## Layer spacing and band gap, sheets that contain hafnium

Listed below are 14 sheets that contain hafnium. Their layer spacing and band gap were calculated in GPAW 26.7.0 with r2SCAN+D3(BJ).

| crystal | form | layer spacing (Å) | band gap (eV) |
|---|---|---|---|
| ZrHfS4 | 2 layers | 5.8852 | 1.474 |
| HfS2 | 2 layers | 5.8989 | 1.584 |
| HfPt3Te4Se4 | 2 layers | 5.9353 | 0.165 |
| HfSnS4 | 2 layers | 5.9511 | 0.648 |
| Hf3SeS5 | 2 layers | 5.9837 | 1.441 |
| Hf2SeS3 | 3 layers | 6.0021 | 1.212 |
| HfSeS | parallel, Se over Hf | 6.1983 | 1.035 |
| Hf3Se5S | 2 layers | 6.1993 | 0.986 |
| HfSe2 | 3 layers | 6.2309 | 0.861 |
| Hf2TeSeS2 | 2 layers | 6.3082 | 0.311 |
| HfWSe4 | 2 layers | 6.4565 | 0.000 |
| HfTiTe2Se2 | 2 layers | 6.4803 | 0.000 |
| HfTeSe | parallel, Se over Se | 6.5231 | 0.151 |
| HfTe2 | 3 layers | 6.9631 | 0.000 |

- Crystals with a larger band gap mostly have a smaller layer spacing.
- Against the trend, HfSeS has a larger band gap than HfPt3Te4Se4, 1.035 eV against 0.165 eV, while its layer spacing of 6.1983 Å is larger than the 5.9353 Å of HfPt3Te4Se4.
- A further exception: although the band gap of Hf2SeS3 (1.212 eV) is larger than that of HfSnS4 (0.648 eV), the layer spacing of Hf2SeS3 (6.0021 Å) is larger than that of HfSnS4 (5.9511 Å).
- For the 8 crystals that contain sulfur, the mean layer spacing is 6.0534 Å, compared with 6.4315 Å for the rest.